The table lists the defect formation energy, outward shift of the neighbours and maximum shift of a host atom of 12 point defects in crystals that contain nitrogen, calculated with MACE-MPA-0 in MACE 0.3.16.

```
crystal  crystal structure                                                                  defect  defect formation energy (eV)  mean outward shift of neighbours (Å)  max. shift of a host atom (Å)
Si3N4                 P31c                              Si vacancy (site 1 of 2), cell of 27 atoms                         9.713                                 0.400                           1.05
HfTiCN                 R3m                                             C vacancy, cell of 27 atoms                         1.648                                 0.116                           0.17
ZnGeN2                R-3m                                            Zn vacancy, cell of 27 atoms                         0.097                                 0.115                           0.14
SiGe5N8               R-3m                              Ge vacancy (6-fold site), cell of 27 atoms                         6.685                                 0.112                           0.12
Sc2AlN3               Cmcm                              Sc vacancy (site 1 of 2), cell of 23 atoms                         8.066                                 0.091                           0.25
MnFe7N2             P4/mmm                                            Mn vacancy, cell of 39 atoms                         1.249                                 0.067                           0.08
NbN                WC type  Nb vacancy, −0.8% biaxial strain in the (0001) plane, cell of 35 atoms                         0.259                                 0.066                           0.10
ZrHfCN                P3m1                                             N vacancy, cell of 35 atoms                         2.955                                 0.061                           0.13
YScInN3               P3m1                       In-on-Sc antisite (site 1 of 2), cell of 36 atoms                         4.502                                 0.060                           0.09
Al4GaN5                R3m                       Ga-on-Al antisite (site 2 of 4), cell of 40 atoms                         1.855                                 0.049                           0.06
WMoN2                 P3m1                              Mo vacancy (site 1 of 2), cell of 31 atoms                         0.845                                 0.021                           0.15
AlN               wurtzite                                             N vacancy, cell of 35 atoms                         2.457                                -0.067                           0.07
```

Of all entries, the Si vacancy in Si3N4 reaches the largest maximum shift of a host atom (1.05 Å) and the Ga-on-Al antisite in Al4GaN5 the smallest (0.06 Å). The outward shift of the neighbours and the maximum shift of a host atom mostly rise together across the table. The Mn vacancy in MnFe7N2 and the Mo vacancy in WMoN2 run against this tendency: the Mn vacancy in MnFe7N2 has the larger outward shift of the neighbours (0.067 Å against 0.021 Å), yet its maximum shift of a host atom is smaller, 0.08 Å against 0.15 Å.

The defects are neutral. Their energies refer to atoms exchanged with the pure elements.